Formation energy, minimum optical phonon frequency and maximum zone-centre phonon frequency without LO shift calculated for crystals of space group Pnma

The table below lists the formation energy, minimum optical phonon frequency and maximum zone-centre phonon frequency without LO shift of 10 crystals of space group Pnma. All values were calculated with MACE-MPA-0 in MACE 0.3.16.

| crystal | formation energy (eV/atom) | min. optical phonon at Γ (cm⁻¹) | max. phonon at Γ, no LO shift (cm⁻¹) |
|---|---|---|---|
| CuPSe | -0.1302 | 34.8 | 373 |
| CuBiTe2 | -0.1560 | 17.8 | 153 |
| NbGe2 | -0.2856 | 93.2 | 279 |
| IrSi | -0.7061 | 60.2 | 442 |
| SnSeO5 | -1.0172 | -118.4 | 877 |
| Ba2CdO3 | -2.1621 | 43.7 | 407 |
| Ga2SiO5 | -2.3465 | 84.6 | 1074 |
| ZrGeO3 | -2.4180 | 54.3 | 606 |
| SrGaBO4 | -2.5987 | -85.3 | 1221 |
| LaScO3 | -3.6946 | 88.7 | 623 |

In general, the maximum zone-centre phonon frequency without LO shift tends to be lower where the formation energy is higher. This is a tendency, not a strict rule. Not all crystals follow the trend, as SnSeO5 and ZrGeO3 show. The formation energy is higher for SnSeO5 (-1.0172 eV/atom versus -2.4180 eV/atom), but the maximum zone-centre phonon frequency without LO shift of SnSeO5, 877 cm⁻¹, is higher than that of ZrGeO3, 606 cm⁻¹. If only the 6 crystals that contain oxygen are considered, a mean formation energy of -2.3729 eV/atom is obtained, compared with -0.3195 eV/atom for the remaining crystals. For CuPSe, the formation energy is highest in the table, at -0.1302 eV/atom. For LaScO3, it is lowest, at -3.6946 eV/atom.

Some frequencies in the table are printed with a minus sign. These are imaginary frequencies, and their presence shows that the structure cannot be stable in this form.